## Table of maximum zone-centre phonon frequency without LO shift and Young's modulus for crystals that contain gallium

The maximum zone-centre phonon frequency without LO shift and Young's modulus in this table were calculated for 12 crystals that contain gallium with PET-OMat-S+D3(BJ). The calculations were run in UPET.

```
crystal      structure  max. phonon at Γ, no LO shift (cm⁻¹)  Young's modulus (GPa)
GaIn5Te2Se4         Cm                                 243.9                   37.4
YScGa2N4           I-4                                 600.5                  117.8
Ga4Se3S           P3m1                                 320.8                   47.3
GaIn4AsP4           Cm                                 349.1                   83.0
Ga3InSb4         P-4m2                                 218.1                   64.4
Ga3InSbAs3          Cm                                 255.4                   80.8
YAlGa2N4            Pm                                 717.0                  167.1
GaIn4P5             Cm                                 355.7                   86.7
Al2GaSbP2         P3m1                                 432.0                   84.2
Sc2GaIn2N5          Cm                                 593.3                  265.1
GaAuBr4           C2/m                                 318.6                   18.8
Ga3Te2Se            Cm                                 282.3                   35.4
```

The Young's modulus is highest for Sc2GaIn2N5 and lowest for GaAuBr4, with values of 265.1 GPa and 18.8 GPa. As a rule, though with some exceptions, the crystals with the higher maximum zone-centre phonon frequencies without LO shift also have the higher Young's moduli.

Not every pair follows the pattern. For GaAuBr4 and Ga3InSb4, the maximum zone-centre phonon frequencies without LO shift are 318.6 cm⁻¹ and 218.1 cm⁻¹, so GaAuBr4 has the higher maximum zone-centre phonon frequency without LO shift, yet the Young's moduli are 18.8 GPa and 64.4 GPa, and the Young's modulus of GaAuBr4 is the lower one. Likewise, Ga4Se3S has a higher maximum zone-centre phonon frequency without LO shift than Ga3InSbAs3 (320.8 cm⁻¹ and 255.4 cm⁻¹), and yet the Young's modulus of Ga4Se3S, 47.3 GPa, is lower than that of Ga3InSbAs3, 80.8 GPa. YScGa2N4 and Sc2GaIn2N5 have nearly the same maximum zone-centre phonon frequency without LO shift, 600.5 cm⁻¹ and 593.3 cm⁻¹, but clearly different Young's moduli, 117.8 GPa and 265.1 GPa. Among the 3 crystals that contain nitrogen, the Young's modulus averages 183.3 GPa, while the others average 59.8 GPa.